### Table of maximum zone-centre phonon frequency without LO shift, Young's modulus and volume per atom for crystals that contain copper

Each row of the table is one of 19 crystals that contain copper. The columns give the maximum zone-centre phonon frequency without LO shift, Young's modulus and volume per atom. All entries were obtained with SevenNet-0 in SevenNet.

| crystal | structure | max. phonon at Γ, no LO shift (cm⁻¹) | Young's modulus (GPa) | volume per atom (Å³) |
|---|---|---|---|---|
| CuAg11Sn4 | Pm | 140 | 31.48 | 19.11 |
| CuAg5Sn2 | Pm | 147 | 32.64 | 18.67 |
| In2CuAu3 | P4mm | 148 | 24.39 | 18.69 |
| Cu2AuPd6Sn3 | Pmmm | 159 | 61.56 | 16.34 |
| SrCuPt | Imma | 182 | 81.22 | 19.53 |
| Ta2Cu3Ag | P3m1 | 210 | 65.94 | 15.48 |
| TiZnCu2Se4 | I-42m | 290 | 40.38 | 22.73 |
| Al2NiCu | Cm | 321 | 87.30 | 12.81 |
| Al5NiCu2Rh2 | C2/m | 335 | 90.05 | 14.15 |
| AlGaCu2Se4 | P-3m1 | 344 | 48.26 | 23.10 |
| Al5CoCuIrRu2 | Pm | 364 | 139.22 | 13.13 |
| Ti2Al5CoCuIr | Pm | 368 | 80.53 | 14.26 |
| LiCuAgSe2 | C2/m | 422 | 39.61 | 22.21 |
| BaLaCu2O6 | P4/mmm | 425 | 151.35 | 12.17 |
| Ni2CuS4 | spinel | 450 | 84.26 | 15.52 |
| NaSc2CuO4 | C2/m | 586 | 89.27 | 12.90 |
| In2CuSnO6 | P-6m2 | 636 | 69.46 | 12.96 |
| ScInCu2O4 | C2/m | 661 | 88.75 | 13.68 |
| LaLuCu2O4 | C2/m | 673 | 68.68 | 16.45 |

The Young's modulus ranges from 24.39 GPa for In2CuAu3 to 151.35 GPa for BaLaCu2O6. Where the Young's modulus is higher, the volume per atom is mostly smaller.

SrCuPt does not fit this pattern when set beside Cu2AuPd6Sn3. Its Young's modulus is higher, 81.22 GPa against 61.56 GPa. Its volume per atom is larger, 19.53 Å³ against 16.34 Å³. A further counterexample is AlGaCu2Se4 compared with In2CuAu3. The Young's modulus of AlGaCu2Se4 is 48.26 GPa. The Young's modulus of In2CuAu3 is 24.39 GPa. Even so, the volume per atom of AlGaCu2Se4 is larger: 23.10 Å³ for AlGaCu2Se4 against 18.69 Å³ for In2CuAu3. The 4 crystals that contain silver have a mean Young's modulus of 42.42 GPa. The others have a mean of 80.31 GPa. SrCuPt and Ti2Al5CoCuIr have nearly the same Young's modulus, 81.22 GPa and 80.53 GPa. Their volumes per atom differ clearly, 19.53 Å³ against 14.26 Å³.